The table below covers 9 point defects in crystals that contain barium. The gap between filled and empty levels and maximum atomic spin moment in it were calculated with r2SCAN, using the unnamed code.

\begin{tabular}{lrrrr}
\hline
crystal & crystal structure & defect & gap between filled and empty levels (eV) & max. spin moment of an atom (μB) \\
\hline
BaWO4 & I4\_1/a & Cs-doped, cell of 24 atoms & 0.000 & 0.12 \\
Ba3MoO6 & C2/m & Lu-doped, cell of 40 atoms & 0.000 & 0.29 \\
Ba3SiO5 & I4/mcm & B-doped, cell of 72 atoms & 0.000 & 0.08 \\
BaO & NiAs type & Rb-doped, cell of 36 atoms & 0.000 & 0.07 \\
Ba2SnO4 & I4/mmm & Bi-doped, cell of 35 atoms & 0.316 & 0.22 \\
Ba2LaTaO6 & R-3 & Ta interstitial, cell of 31 atoms & 0.649 & 0.18 \\
Ba2LaRuO6 & R-3 & Se-doped, cell of 30 atoms & 0.736 & 1.80 \\
Ba3V2O8 & R-3m & 3.12\% P & 0.953 & 0.42 \\
Ba3SrMo4O16 & P1 & Mo vacancy (site 3 of 4), cell of 23 atoms & 1.350 & 0.91 \\
\hline
\end{tabular}

A crystal with a larger maximum atomic spin moment here usually also has a larger gap between filled and empty levels, though it isn't a strict rule. Against the trend, Lu-doped Ba3MoO6 has a larger maximum atomic spin moment than the Ta interstitial in Ba2LaTaO6, 0.29 μB against 0.18 μB, and a gap between filled and empty levels that is smaller, 0.000 eV against 0.649 eV.